### Band gaps of crystals that contain sulfur

The 7 crystals that contain sulfur in the table come with their band gaps. These are r2SCAN+D3(BJ) results from GPAW. All calculations start from structures relaxed with PBEsol. Note on the mass column: these values come from the formulas, not from the calculations.

| crystal | mean atomic mass (u) | band gap (eV) |
|---|---|---|
| Mg2HgSeS2 (P3m1) | 65.38 | 1.5 |
| Ag3AsS3 (R3c) | 70.67 | 1.1 |
| MgCdSeS (R3m) | 61.94 | 1.3 |
| Cs2S3 (Cmc2_1) | 72.40 | 1.7 |
| BaS (rock salt) | 84.70 | 2.4 |
| In2CS (R3m) | 68.43 | 0.0 |
| AgBiS2 (R-3m) | 95.24 | 0.7 |

In these crystals, mean atomic mass and band gap do not appear to be related in any clear way. The band gap ranges from 0.0 eV for In2CS to 2.4 eV for BaS.